Below are the mean nearest-neighbour distance, band gap and effective electron mass for 20 crystals that contain barium. I computed every value with r2SCAN in the unnamed plane-wave code.

```
crystal,mean nearest-neighbour distance (Å),band gap (eV),electron mass (mₑ)
Ba2SrSn3O9 (P4/mmm),2.216,1.743,0.21
K5BaSrSb3 (I-4m2),3.582,0.926,0.21
BaSrCa2Sb2O (I4mm),2.807,1.003,0.21
BaSr3Zr2Sn2O12 (I4mm),2.213,3.319,0.33
BaSrHfSnO6 (F-43m),2.227,4.875,0.36
Ba2TiPbO6 (Fm-3m),2.181,1.953,0.37
Ba4CdO5 (I4/m),2.543,2.663,0.42
BaSrHf2O6 (P4/mmm),2.236,4.273,0.49
Ba4Zr3HfO12 (P4/mmm),2.270,3.776,0.53
Ba4ZrHf2PbO12 (I4/mmm),2.258,3.034,0.56
BaSrO4 (P4/mmm),1.870,3.035,0.58
BaCaScTaO6 (F-43m),2.170,3.679,0.58
BaSr3O8 (Immm),1.860,3.273,0.61
Ba6SiSnO10 (I-42m),2.181,2.469,0.61
Ba3HfTi2O9 (P-3m1),2.165,2.591,0.70
BaSr5O6 (P-62m),2.540,3.346,0.74
BaCaTi2O6 (Amm2),2.023,2.593,0.76
BaSrCa2Nb2O9 (P-3m1),2.101,3.605,0.83
BaZrTi2O7 (Imma),2.018,2.869,0.89
BaHf2PbO6 (Amm2),2.167,4.219,0.92
```

I see a tendency for the effective electron mass to be smaller where the mean nearest-neighbour distance is larger. Compare BaSr5O6 and Ba2TiPbO6. The mean nearest-neighbour distance of BaSr5O6 is larger (2.540 Å against 2.181 Å), and still its effective electron mass is larger (0.74 mₑ against 0.37 mₑ).